# Crystals that contain phosphorus: computed minimum direct gaps

For 7 crystals that contain phosphorus, the minimum direct gaps were obtained from PBEsol calculations carried out in FLEUR, and the results are compiled below. The crystal structures had been relaxed beforehand with HSE06. Mean atomic masses were obtained from the formulae rather than from the calculations.

```
crystal   structure  minimum direct gap (eV)  mean atomic mass (u)
Zn2GaPN4        I-4                    2.936                    36
BP         wurtzite                    2.698                    21
Al3InP4        Amm2                    1.390                    40
CdGeP2        I-42d                    0.752                    62
InCdPS          R3m                    0.599                    73
Cu3P      ReO3 type                    0.586                    55
InP        wurtzite                    0.570                    73
```

- Among the crystals listed, Zn2GaPN4 exhibits the largest minimum direct gap, at 2.936 eV, while InP exhibits the smallest, at 0.570 eV.
- Crystals with a larger minimum direct gap tend to show a lower mean atomic mass.
- An exception is provided by Zn2GaPN4 and BP: Zn2GaPN4 has the larger minimum direct gap (2.936 eV against 2.698 eV), yet its mean atomic mass is higher (36 u against 21 u).
- For the 3 crystals that contain indium, the minimum direct gap averages 0.853 eV, against 1.743 eV for all other entries.